# Calculated band gap and effective electron mass for crystals that contain lithium

Calculations with AM05 in Quantum ESPRESSO 7.5 give the band gap and effective electron mass shown here. The set holds 11 crystals that contain lithium. Structure relaxation was done separately, with PBEsol. The formula fixes the mean atomic mass. It is not an output of the calculations.

```
crystal,band gap (eV),electron mass (mₑ),mean atomic mass (u)
LiAsSe2 (Cm),0.4,0.090,59.95
NaLi5P2 (P3m1),0.9,0.346,14.95
KLiTa2O6 (R3),4.6,2.657,50.39
Cs2LiGaCl6 (Fm-3m),2.6,0.495,55.52
LiH2N (I-4),3.4,0.557,5.74
Li2CuBr3 (P-3m1),2.0,0.300,52.86
LiBe2BO3F2 (R32),6.4,0.660,13.53
NaLiAs2Se4 (Cm),0.5,0.117,61.96
NaLiTa2O6 (R3),4.6,2.408,48.78
NaLiN2O6 (R-3),3.0,3.064,15.39
NaLi5As2 (P3m1),0.8,0.330,25.94
```

Compare the two ends. LiBe2BO3F2 shows the largest band gap, 6.4 eV. LiAsSe2 shows the smallest band gap, 0.4 eV. Crystals with a larger band gap mostly have a larger effective electron mass as well. The trend is not strict. Take LiBe2BO3F2 and NaLiN2O6. LiBe2BO3F2 has the larger band gap, 6.4 eV against 3.0 eV. But its effective electron mass is smaller, 0.660 mₑ against 3.064 mₑ. Of the crystals listed, 4 contain oxygen. On average their band gap is 4.7 eV, against 1.5 eV for the rest. Keep in mind that AM05 band gaps usually come out smaller than measured band gaps.